The table summarizes HISS results from the unnamed code for the elastic constant C44 and Poisson's ratio of 11 crystals that contain magnesium.

| crystal | structure | C44 (GPa) | Poisson's ratio |
|---|---|---|---|
| Mg2AlAgSe4 | I-42m | 26.62 | 0.3440 |
| Mg2Sc6N | Fm-3m | 68.18 | 0.1997 |
| BaMgAl3 | I-4m2 | 51.75 | 0.1814 |
| BaMgSi3 | I-4m2 | 12.42 | 0.3874 |
| MgCu2SiSe4 | I-42m | 36.73 | 0.3161 |
| Mg2Sc6C | Fm-3m | 71.51 | 0.2087 |
| MgAg2SiSe4 | I-42m | 21.83 | 0.3556 |
| MgS | wurtzite | 20.86 | 0.3433 |
| Mg2Sc6O | Fm-3m | 66.78 | 0.2171 |
| Mg2GaAgTe4 | I-42m | 21.39 | 0.3322 |
| BaMgGa3 | I-4m2 | 49.37 | 0.1847 |

At one end of the range sits BaMgSi3, with a Poisson's ratio of 0.3874. At the other end is BaMgAl3, with 0.1814. The Poisson's ratio and the elastic constant C44 tend to run counter to each other, with a higher Poisson's ratio generally accompanied by a lower elastic constant C44. Still, there are departures from the trend, such as Mg2Sc6C and BaMgAl3. Here Mg2Sc6C has the higher Poisson's ratio, at 0.2087 against 0.1814, while its elastic constant C44 is higher, at 71.51 GPa against 51.75 GPa. The mean Poisson's ratio is 0.3530 among the 3 crystals that contain silicon and 0.2514 among the rest.